We ran PBEsol calculations in VASP on 8 films with (110) faces that contain sulfur and collected their mean nearest-neighbour distance, surface energy, ionisation energy and band gap in the table below.

```
crystal      crystal structure    film  mean nearest-neighbour distance (Å)  surface energy (J/m²)  ionisation energy (eV)  band gap (eV)
Cu4SO(110)               P-43m   6.4 Å                               1.9249                    0.7                   5.269          0.611
RuS2(110)                 Pa-3   7.9 Å                               2.2025                    2.1                   4.850          0.154
CuInS2(110)              I-42d   7.8 Å                               2.2821                    0.5                   5.141          0.741
ZnS(110)           zinc blende  15.1 Å                               2.2903                    0.5                   6.028          2.291
SnS2(110)                I-42d  12.2 Å                               2.3623                    0.6                   6.478          1.505
Li2S(110)         antifluorite  16.1 Å                               2.4182                    0.6                   5.392          3.382
ZrSnS4(110)               Imma   7.7 Å                               2.4422                    0.4                   6.191          0.893
BaS(110)             rock salt  20.2 Å                               3.1065                    0.7                   3.838          1.533
```

If you sort by band gap, you will see the mean nearest-neighbour distance climb along with it for most of the crystals, though not for every one. Take ZnS(110) (band gap 2.291 eV, mean nearest-neighbour distance 2.2903 Å) and ZrSnS4(110) (band gap 0.893 eV, mean nearest-neighbour distance 2.4422 Å). The first has the larger band gap, but its mean nearest-neighbour distance is smaller, which goes against the trend. The band gap ranges from 0.154 eV for RuS2(110) up to 3.382 eV for Li2S(110).